Table: change in volume per atom and density of states near the Fermi level for point defects in crystals that contain nitrogen

Here I collect 12 point defects in crystals that contain nitrogen together with their change in volume per atom and density of states near the Fermi level. All values come from my own LDA calculations in GPAW 26.7.0.

| crystal | crystal structure | defect | change in volume (%) | DOS within 0.4 eV of the Fermi level (states/eV per atom) |
|---|---|---|---|---|
| Zr5TiN6 | P-6m2 | 20% Nb | -2.20 | 0.31 |
| MoN | P6_3/mmc | 25% Zn | -0.67 | 0.25 |
| Zr2CN | P4/mmm | 16.7% Hf | -0.59 | 0.25 |
| NbVN2 | P-6m2 | 25% Ta | 0.12 | 0.21 |
| HfWN2 | P-6m2 | 25% Zr | 0.35 | 0.19 |
| TiN | rock salt | 12.5% O | 0.48 | 0.37 |
| TaNbN2 | Pmm2 | 25% C | 1.27 | 0.33 |
| Zr2HfN3 | P-3m1 | 16.7% F | 3.27 | 0.39 |
| WN | WC type | 25% Sb | 10.31 | 0.36 |
| TiMo3N4 | P-3m1 | 25% S | 10.41 | 0.50 |
| NbN | NiAs type | 25% P | 11.87 | 0.40 |
| Nb5MoN6 | P-6m2 | 20% Bi | 13.07 | 0.42 |

If we sort the table by density of states near the Fermi level, HfWN2 with 25% Zr comes at one end with 0.19 states/eV per atom and TiMo3N4 with 25% S at the other with 0.50 states/eV per atom. If I compare two crystals from the table, the one with the larger change in volume per atom more often than not has the higher density of states near the Fermi level. I would point to HfWN2 with 25% Zr and Zr5TiN6 with 20% Nb as a case that goes against this. Although HfWN2 with 25% Zr has the larger change in volume per atom (0.35 %, compared with -2.20 %), its density of states near the Fermi level (0.19 states/eV per atom) is lower than that of Zr5TiN6 with 20% Nb (0.31 states/eV per atom). A near match in change in volume per atom, 10.31 % for WN with 25% Sb and 10.41 % for TiMo3N4 with 25% S, does not carry over to the density of states near the Fermi level, which is 0.36 states/eV per atom and 0.50 states/eV per atom. Of the crystals in the table, 3 contain titanium. Their mean density of states near the Fermi level is 0.39 states/eV per atom, against 0.31 states/eV per atom for the remaining ones.